# Point defects in crystals that contain silicon: distance to the site's neighbours and change in volume per atom

For 10 point defects in crystals that contain silicon, the distance to the site's neighbours and change in volume per atom given below were calculated with MACE-MPA-0, using MACE 0.3.16.

```
crystal    crystal structure                      defect  mean distance to neighbours (Å)  change in volume (%)
PdPtSi2               P2_1/m                    6.25% Ge                            2.658                   0.7
Ni3PdSi4                  Pm                    8.33% Pt                            2.615                   1.7
VCoSi           half-Heusler                      25% Pd                            2.488                   4.1
NiSi                    Pnma                    6.25% Ge                            2.477                   0.9
Si5Ge2Sn3                R3m                       20% P                            2.443                  −0.5
Si                     I-43m                     2.17% P                            2.371                  −0.8
Si2GeC                  P3m1                    5.56% Ga                            2.345                   0.0
MgSiN2                Pna2_1                    12.5% Se                            2.317                  11.3
AlCuSi2N4                I-4  In-doped, cell of 32 atoms                            2.119                   2.8
Si2GeSnO8               Cmm2                     6.25% H                            1.961                   1.2
```

Among the crystals listed, the change in volume per atom gives no clear indication of the distance to the site's neighbours. The distance to the site's neighbours is largest for PdPtSi2 with 6.25% Ge, at 2.658 Å, and smallest for Si2GeSnO8 with 6.25% H, at 1.961 Å.